Calculated minimum direct gap, density and mean nearest-neighbour distance of crystals of space group P3m1

Listed below are 8 crystals of space group P3m1 together with their minimum direct gap, density and mean nearest-neighbour distance, as calculated with LDA in GPAW. The mean atomic mass column needs no calculation, since it is fixed by the formula of each crystal.

```
crystal    minimum direct gap (eV)  mean atomic mass (u)  density (g/cm³)  mean nearest-neighbour distance (Å)
AlH2N                        4.747                    11            1.930                               1.3329
GaH2N                        3.436                    21            3.564                               1.3182
InH2N                        1.914                    33            4.493                               1.3900
Si7Ge                        0.806                    34            2.792                               2.3458
ScInN2                       1.597                    47            5.474                               2.0856
Al2GaAs2P                    1.385                    51            3.906                               2.3964
LuScO3                       3.948                    54            7.859                               2.1227
YZnAgP2                      0.608                    65            5.942                               2.5144
```

Crystals with a larger mean nearest-neighbour distance mostly show a higher mean atomic mass too, even if a few do not follow this pattern. The tendency breaks down for AlH2N and GaH2N: AlH2N has the larger mean nearest-neighbour distance of the two (1.3329 Å against 1.3182 Å), yet its mean atomic mass (11 u) is lower than that of GaH2N (21 u).